**Computed effective electron mass and minimum direct gap of selected crystals that contain antimony**

For 6 crystals that contain antimony, the effective electron mass and minimum direct gap were calculated with LDA, using VASP, and are listed in the table. The crystal structures had been relaxed with PBE+D3(BJ) before these calculations. The mean atomic mass is not a result of the calculations. It follows directly from the formula.

| crystal | electron mass (mₑ) | mean atomic mass (u) | minimum direct gap (eV) |
|---|---|---|---|
| Sb4Se3SI4 (Pm) | 0.3 | 105.3 | 1.289 |
| ScSb3Te4Se2 (Pm) | 0.3 | 107.9 | 0.556 |
| BiSbS2I2 (Pmc2_1) | 0.3 | 108.1 | 1.544 |
| SnSb2O6 (R3) | 1.3 | 50.9 | 1.901 |
| Sb2Te3 (Pnma) | 0.1 | 125.3 | 0.320 |
| BiSb3Te3S3 (Cm) | 0.2 | 105.3 | 0.361 |

In most cases, a crystal whose minimum direct gap is larger also has a larger effective electron mass. The mean effective electron mass is 0.2 mₑ among the 3 crystals that contain tellurium and 0.6 mₑ among those that do not.